## Table of formation energy and band gap for crystals that contain oxygen

This file holds formation energy and band gap for 18 crystals that contain oxygen. The values come from PBE calculations run in ABINIT. Note on mean atomic mass: it is derived from the formula alone.

| crystal | structure | formation energy (eV/atom) | band gap (eV) | mean atomic mass (u) |
|---|---|---|---|---|
| TiO2 | P6_222 | -3.014 | 3.39 | 26.62 |
| YTaSi2O8 | I-4m2 | -2.920 | 3.39 | 37.83 |
| TaAlO4 | P-4m2 | -2.702 | 3.07 | 45.32 |
| ScGaO3 | R32 | -2.598 | 3.66 | 32.54 |
| BaMoO4 | I4_1/a | -2.558 | 4.01 | 49.55 |
| Zr2TiPb3O9 | Cm | -2.392 | 2.90 | 66.39 |
| Al3BiO6 | Pm | -2.243 | 0.26 | 38.59 |
| WO3 | P4/nmm | -2.156 | 0.64 | 57.96 |
| Sr2RuSnO6 | P4/mmm | -1.908 | 0.00 | 49.10 |
| Ta2AgHO6 | R3 | -1.861 | 2.38 | 56.68 |
| LiYTeO | P3m1 | -1.853 | 0.32 | 59.86 |
| MgZn2O3 | P6_3mc | -1.809 | 1.41 | 33.84 |
| SrSn2PbO6 | Fm-3m | -1.694 | 1.02 | 62.82 |
| NaAlGaAgO4 | P3m1 | -1.693 | 0.50 | 36.45 |
| Sr2RuPbO6 | P4/mmm | -1.623 | 0.00 | 57.95 |
| Sr2PtSeO6 | I4/m | -1.459 | 0.15 | 54.53 |
| KNaO | half-Heusler | -1.018 | 1.70 | 26.03 |
| NaAgO | half-Heusler | -0.494 | 0.00 | 48.95 |

Of the crystals listed, 4 contain strontium. On average their band gap is 0.29 eV. The other crystals average 1.97 eV. Crystals with a larger band gap mostly have a lower formation energy. There are exceptions. One exception is KNaO. It has a larger band gap than Sr2RuSnO6 (1.70 eV against 0.00 eV), but its formation energy is higher (-1.018 eV/atom against -1.908 eV/atom). Likewise, MgZn2O3 has a larger band gap than Al3BiO6, 1.41 eV against 0.26 eV, but a higher formation energy, -1.809 eV/atom against -2.243 eV/atom.